This table gives calculated values, not measured ones: the band gaps of 6 crystals of space group R-3m, obtained with AM05 in Quantum ESPRESSO. Before these calculations, we relax all crystal structures with PBE. The calculations do not produce the mean atomic mass. It comes directly from the chemical formula.

```
crystal  mean atomic mass (u)  band gap (eV)
CuPt                    129.3          0.000
ZrHfC2                   73.4          0.000
Co3Pd                    70.8          0.000
KBiO2                    70.0          0.891
NaBiO2                   66.0          0.941
LiBiO2                   62.0          1.125
```

In the series LiBiO2 1.125 eV, NaBiO2 0.941 eV, KBiO2 0.891 eV, one element moves down its group from entry to entry, and the band gap decreases every time. Ranking the crystals by band gap and by mean atomic mass gives broadly opposite orders, with a larger band gap usually meaning a lower mean atomic mass. The 3 crystals that contain oxygen have a mean band gap of 0.986 eV, the others a mean of 0.000 eV.